### Table of defect formation energy and maximum gap near the Fermi level for point defects in crystals that contain iodine

The table lists the defect formation energy and maximum gap near the Fermi level of 6 point defects in crystals that contain iodine, all calculated with PBE+D3(BJ) in Quantum ESPRESSO.

| crystal | crystal structure | defect | defect formation energy (eV) | max. gap near the Fermi level (eV) |
|---|---|---|---|---|
| Sn2I3Br | P3m1 | I-on-Br antisite, cell of 24 atoms | 0.3 | 1.66 |
| Ag4I3Cl | P3m1 | Ag vacancy (site 1 of 4), cell of 31 atoms | 0.7 | 1.13 |
| SbSI | Pnma | Sb-on-I antisite, cell of 24 atoms | 2.6 | 0.35 |
| SbI3 | P-31m | Li interstitial, cell of 25 atoms | -1.1 | 1.74 |
| Cd2Hg2I5Cl3 | Pmm2 | I interstitial, cell of 25 atoms | 0.9 | 0.25 |
| Sb2SeSI2 | Pmn2_1 | Sb-on-I antisite (site 2 of 2), cell of 24 atoms | 2.4 | 0.55 |

There is a tendency for the defect formation energy to be lower in crystals whose maximum gap near the Fermi level is larger. Compare the Sb-on-I antisite in SbSI with the I interstitial in Cd2Hg2I5Cl3: a larger maximum gap near the Fermi level for the Sb-on-I antisite in SbSI (0.35 eV against 0.25 eV) comes with a higher defect formation energy (2.6 eV against 0.9 eV). The Sb-on-I antisite in SbSI has the highest defect formation energy in the table, 2.6 eV, and the Li interstitial in SbI3 has the lowest, at -1.1 eV.

Neutral defects only. The reference for exchanged atoms is the pure elements.